Below are distance to the site's neighbours and change in volume per atom of 18 point defects in crystals that contain palladium, calculated with PET-OMat-S using UPET 0.3.1.

| crystal | crystal structure | defect | mean distance to neighbours (Å) | change in volume (%) |
|---|---|---|---|---|
| Co5Pd2 | R-3m | 20% Ni | 2.545 | −0.04 |
| CuPd | CsCl type | Co-doped, cell of 32 atoms | 2.589 | 0.01 |
| Ni3Pd | P4/mmm | 25% Ag | 2.665 | 0.99 |
| NiPd2PtSi2 | P-4m2 | Al-doped, cell of 24 atoms | 2.675 | 0.59 |
| MgPd5P | P4/mmm | Cu-doped, cell of 28 atoms | 2.793 | −0.87 |
| PdSi | Pnma | Ag-doped, cell of 32 atoms | 2.732 | 0.85 |
| BePdF6 | R-3 | Pt-doped, cell of 32 atoms | 1.967 | 0.45 |
| FeAuPd6 | P4/mmm | Zn-doped, cell of 32 atoms | 2.788 | −0.77 |
| MgPd3 | I4/mmm | 4.17% Cd | 2.852 | 1.06 |
| Ti2Pd | I4/mmm | Ag-doped, cell of 27 atoms | 2.787 | 0.86 |
| SrPd2AsP | P4mm | 25% K | 3.354 | 0.04 |
| PdPt2 | I4/mmm | Co-doped, cell of 27 atoms | 2.753 | −0.82 |
| Pd2Pt2Si3Ge | Pm | Ga-doped, cell of 32 atoms | 2.672 | −0.23 |
| AlPd | P2_13 | Au-doped, cell of 32 atoms | 2.840 | 0.68 |
| FePd | R-3m | Cr-doped, cell of 32 atoms | 2.714 | 0.26 |
| Fe2CoPd | P4/mmm | Ga-doped, cell of 32 atoms | 2.688 | 0.40 |
| Pd3PtSi2Ge2 | Pm | 12.5% Sn | 2.761 | 1.39 |
| PdPt5Si3 | C2 | Au-doped, cell of 36 atoms | 2.752 | 0.71 |

The largest change in volume per atom in the table belongs to Pd3PtSi2Ge2 with 12.5% Sn, at 1.39 %, and the smallest to Cu-doped MgPd5P, at −0.87 %. In this table, distance to the site's neighbours and change in volume per atom show no clear relation. Zn-doped FeAuPd6 and Pd3PtSi2Ge2 with 12.5% Sn match closely in distance to the site's neighbours (2.788 Å, 2.761 Å) and still differ clearly in change in volume per atom (−0.77 %, 1.39 %).